**Densities of crystals that contain molybdenum: calculated values**

This exercise uses calculated data for 15 crystals that contain molybdenum. The table gives densities, obtained with LDA in GPAW. The mean atomic mass is not a calculated result. It follows directly from the chemical formula.

\begin{tabular}{lrr}
\hline
crystal & mean atomic mass (u) & density (g/cm³) \\
\hline
Al5Mo (R-3c) & 38.48 & 4.299 \\
Li2MoGeO6 (R-3) & 27.85 & 4.998 \\
CoPtRuMoSi8 (P2/m) & 56.31 & 6.461 \\
MoN (zinc blende) & 54.98 & 7.699 \\
MoSiGe (Cm) & 65.55 & 7.888 \\
VMoGe4 (Cmme) & 72.90 & 8.499 \\
Ti2RuMo (Heusler) & 73.19 & 8.522 \\
ZrRu2MoN2 (P4mm) & 69.55 & 9.476 \\
NbMo3 (Cmmm) & 95.19 & 10.228 \\
AgMo (P4/nmm) & 101.91 & 10.782 \\
TaCo12Mo3 (R-3m) & 73.50 & 11.148 \\
TaMo3N2 (C2/m) & 82.80 & 11.680 \\
HfMoN2 (P-3m1) & 75.61 & 12.030 \\
TaMo (P4/nmm) & 138.45 & 14.395 \\
Pt5Mo (Cm) & 178.56 & 20.156 \\
\hline
\end{tabular}

Compare any two crystals in the table. In most cases, the one with the higher density also has the higher mean atomic mass. HfMoN2 and AgMo run against this tendency. Although HfMoN2 has the higher density (12.030 g/cm³, compared with 10.782 g/cm³ for AgMo), its mean atomic mass of 75.61 u is lower than the 101.91 u of AgMo. Compare AgMo with HfMoN2. The atoms of AgMo are heavier, yet AgMo is the less dense crystal. Its volume per atom is 15.695 Å³, while that of HfMoN2 is 10.437 Å³. Since density is mass over volume per atom, the larger volume explains the result. Likewise, TaCo12Mo3 does not follow the tendency when set beside NbMo3. Its density of 11.148 g/cm³ is higher than the 10.228 g/cm³ of NbMo3. Its mean atomic mass of 73.50 u is nevertheless lower than the 95.19 u of NbMo3. The density of a crystal is its mean atomic mass divided by its volume per atom. For NbMo3 the mean atomic mass is the larger one. Its volume per atom, however, is 15.454 Å³, compared with 10.948 Å³ for TaCo12Mo3. This larger volume makes NbMo3 the less dense of the two. Of the crystals in the table, 3 contain germanium. Their average density is 7.128 g/cm³. For the remaining crystals the average is 10.573 g/cm³. Look at the column for the density. Its largest entry, 20.156 g/cm³, is that of Pt5Mo. Its smallest entry, 4.299 g/cm³, is that of Al5Mo.

The volumes here come from LDA, which usually makes them slightly smaller than measured. The densities are then slightly too high.